For this table I ran Elk 10.4.9 with WC on 8 crystals that contain aluminium and took their band gaps from the output. The structures themselves come from an earlier relaxation with PBEsol. Keep in mind that the mean atomic mass is not a computed result. It is fixed by the composition.

| crystal | mean atomic mass (u) | band gap (eV) |
|---|---|---|
| TiAlNi2 (Heusler) | 48 | 0.000 |
| ScAl2GaN4 (P4mm) | 28 | 0.684 |
| NbAlCoRh (P4mm) | 70 | 0.000 |
| AlAu2Sn (P-6m2) | 135 | 0.000 |
| AlCu (CsCl type) | 45 | 0.000 |
| Al2BAs3 (I-4m2) | 48 | 0.700 |
| Al3InN4 (Pm-3m) | 31 | 1.983 |
| Al2O3 (R-3c) | 20 | 6.047 |

As far as I can see, band gap tends to drop as mean atomic mass rises in this set. One case that goes against this is Al2BAs3 and AlCu: Al2BAs3 has the higher mean atomic mass of the two (48 u against 45 u), yet its band gap of 0.700 eV is larger than the 0.000 eV of AlCu.